**Point defects in crystals that contain strontium: substitution energy, maximum gap near the Fermi level, distance to the site's neighbours and change in volume per atom**

Calculated values of substitution energy, maximum gap near the Fermi level, distance to the site's neighbours and change in volume per atom are reported here for 9 point defects in crystals that contain strontium. All calculations used r2SCAN as implemented in VASP 6.6.1.

```
crystal     crystal structure                      defect  substitution energy (eV)  max. gap near the Fermi level (eV)  mean distance to neighbours (Å)  change in volume (%)
Sr2MnO4                I4/mmm  Ga-doped, cell of 28 atoms                     1.966                               1.232                            1.970                   1.4
Sr4As2O                I4/mmm  Sb-doped, cell of 35 atoms                     0.207                               1.542                            3.450                   1.3
Sr3P4                    Fdd2   S-doped, cell of 28 atoms                    -0.188                               0.202                            2.543                   0.6
SrCaOsH6                F-43m  Ru-doped, cell of 36 atoms                    -0.105                               2.762                            1.713                  -0.3
SrMg2Sb2                P-3m1  Al-doped, cell of 30 atoms                     1.780                               1.157                            2.793                  -0.5
BaSrZrGeO6              F-43m   K-doped, cell of 40 atoms                     4.560                               4.755                            2.849                  -0.5
SrF2                 fluorite  Na-doped, cell of 24 atoms                     7.735                               7.426                            2.518                  -0.9
Sr2ZnN2                I4/mmm  Sc-doped, cell of 25 atoms                    -0.558                               0.813                            2.379                  -4.3
SrCO3                    R-3c  Mg-doped, cell of 40 atoms                     1.589                               5.004                            2.157                  -6.2
```

The data show a tendency for substitution energy to increase with maximum gap near the Fermi level: entries with a larger maximum gap near the Fermi level mostly have a higher substitution energy. Ru-doped SrCaOsH6 and Al-doped SrMg2Sb2 do not follow this tendency. Ru-doped SrCaOsH6 has the larger maximum gap near the Fermi level (2.762 eV against 1.157 eV), but its substitution energy is lower (-0.105 eV against 1.780 eV). The highest substitution energy in the table belongs to Na-doped SrF2 (7.735 eV), the lowest to Sc-doped Sr2ZnN2 (-0.558 eV).